Listed below are 15 crystals that contain palladium together with their basal-plane Drude plasma energy, formation energy and density. Each value is the result of a PBE calculation performed in VASP 6.6.1.

```
crystal   structure  basal-plane Drude plasma energy (eV)  formation energy (eV/atom)  density (g/cm³)
In3Pd2        P-3m1                                  5.81                     −0.4584             8.93
PdPt          P-3m1                                  6.86                      0.0308            16.12
CoPd        WC type                                  6.29                      0.0939            10.28
FePd           R-3m                                  6.65                      0.0176             9.68
CaPd2Si2     I4/mmm                                  5.03                     −0.7868             5.80
PdPt           R-3m                                  7.44                     −0.0369            16.23
LaPd2As2     I4/mmm                                  3.65                     −0.9105             8.37
PdTe2     CdI2 type                                  5.48                     −0.3280             7.91
TiPd2        I4/mmm                                  4.78                     −0.6173             9.26
Fe2CoPd       P-6m2                                  5.83                      0.1012             9.06
SrPd2As2     I4/mmm                                  4.24                     −0.7657             7.32
Na2PdH2      I4/mmm                                  2.55                     −0.2646             3.50
Fe2PdPt      P4/mmm                                  6.51                     −0.1471            12.33
CoNi2Pd       P-6m2                                  6.37                      0.0588             9.62
NbPd3        I4/mmm                                  4.76                     −0.4335            10.98
```

There is a general tendency for the density to be higher in crystals with a higher basal-plane Drude plasma energy. The tendency does not hold for Fe2CoPd and NbPd3: with 5.83 eV the basal-plane Drude plasma energy of Fe2CoPd is higher than the 4.76 eV of NbPd3, while the density of Fe2CoPd, 9.06 g/cm³, is lower than that of NbPd3, 10.98 g/cm³. The tendency likewise fails for CaPd2Si2 relative to LaPd2As2. With values of 5.03 eV and 3.65 eV, the basal-plane Drude plasma energy of CaPd2Si2 is higher, whereas its density (5.80 g/cm³) is lower than that of LaPd2As2 (8.37 g/cm³).